Listed below are the transverse speed of sound, Poisson's ratio and bulk modulus of 16 crystals that contain palladium. The numbers come from calculations with PET-OMat-S as the method and UPET as the code.

```
crystal                 transverse speed of sound (km/s)  Poisson's ratio  bulk modulus (GPa)
Mn2Pd (P-3m1)                                        2.7             0.19                77.5
Fe3Co2Ni6Pd (Pm)                                     2.9             0.31               173.2
In2AgAuPd2 (P-6m2)                                   1.1             0.44               102.1
PdTe2 (Pa-3)                                         1.5             0.37                65.4
In4AuPd (P4/mmm)                                     1.7             0.31                56.2
CoPdGe2 (P2_1)                                       1.9             0.36               105.9
Pd4Se3S5 (R3)                                        1.4             0.43                85.5
CoAgPdSn (Pm)                                        1.6             0.39               106.2
MnCoNiPd (Pmmm)                                      2.9             0.26               133.9
Ni2PdPt (R-3m)                                       2.5             0.32               197.0
ZnAlPdPt5 (I2_12_12_1)                               1.9             0.36               193.3
CeAl3NiPd (P6_3/mmc)                                 3.2             0.25               106.8
MnFe2Ni8Pd (P4mm)                                    3.2             0.24               143.1
Co2AgPd (P-6m2)                                      2.4             0.33               142.8
NiPdSiGe (Pmc2_1)                                    2.7             0.33               138.3
Ni2PdPt2 (Cm)                                        2.1             0.35               203.1
```

No crystal here exceeds In2AgAuPd2 in Poisson's ratio, which reaches 0.44, and none falls below Mn2Pd, which comes to 0.19. As a rule, where the transverse speed of sound is higher, the Poisson's ratio is lower. The transverse speed of sound of Co2AgPd is higher than that of In4AuPd, 2.4 km/s compared with 1.7 km/s, and still its Poisson's ratio is higher: 0.33 for Co2AgPd, 0.31 for In4AuPd. A mean Poisson's ratio of 0.23 is found for the 3 crystals that contain manganese, compared with 0.35 for all others.